# Outward shift of the neighbours, maximum shift of a host atom and density of states near the Fermi level for point defects in crystals that contain aluminium

The calculations covered 7 point defects in crystals that contain aluminium. They were done in the unnamed code with PBE. The table records the outward shift of the neighbours, maximum shift of a host atom and density of states near the Fermi level for each.

```
crystal	crystal structure	defect	mean outward shift of neighbours (Å)	max. shift of a host atom (Å)	DOS within 0.4 eV of the Fermi level (states/eV per atom)
Al3In	R-3m	In-on-Al antisite, −1.5% biaxial strain in the (111) plane, cell of 36 atoms	0.093	0.17	0.44
Zn2Al5	C2/m	Zn-on-Al antisite (next to 10 Al and 2 Zn), cell of 35 atoms	-0.002	0.02	0.38
Al2AsP	R-3m	Al vacancy, cell of 51 atoms	0.085	0.14	0.36
AlIn5Sb4N2	Pm	Sb vacancy (site 1 of 4), cell of 23 atoms	-0.264	0.74	0.28
Al3Cu2	P-3m1	Al vacancy (6-fold site), cell of 44 atoms	-0.079	0.08	0.27
AlAg	Pmmn	Al vacancy, −1.2% biaxial strain in the (010) plane, cell of 31 atoms	-0.042	0.08	0.27
AlCu	C2/m	Al vacancy (next to 6 Al and 6 Cu), cell of 29 atoms	-0.055	0.14	0.24
```

Outward shift of the neighbours and density of states near the Fermi level tended to rise together. A larger outward shift of the neighbours usually came with a higher density of states near the Fermi level. Compare the Al vacancy in AlCu with the Sb vacancy in AlIn5Sb4N2. The outward shift of the neighbours of the Al vacancy in AlCu was -0.055 Å, that of the Sb vacancy in AlIn5Sb4N2 was -0.264 Å. The density of states near the Fermi level came to 0.24 states/eV per atom and 0.28 states/eV per atom. So the density of states near the Fermi level of the Al vacancy in AlCu was lower, against the tendency. The density of states near the Fermi level ranged from 0.24 states/eV per atom for the Al vacancy in AlCu to 0.44 states/eV per atom for the In-on-Al antisite in Al3In.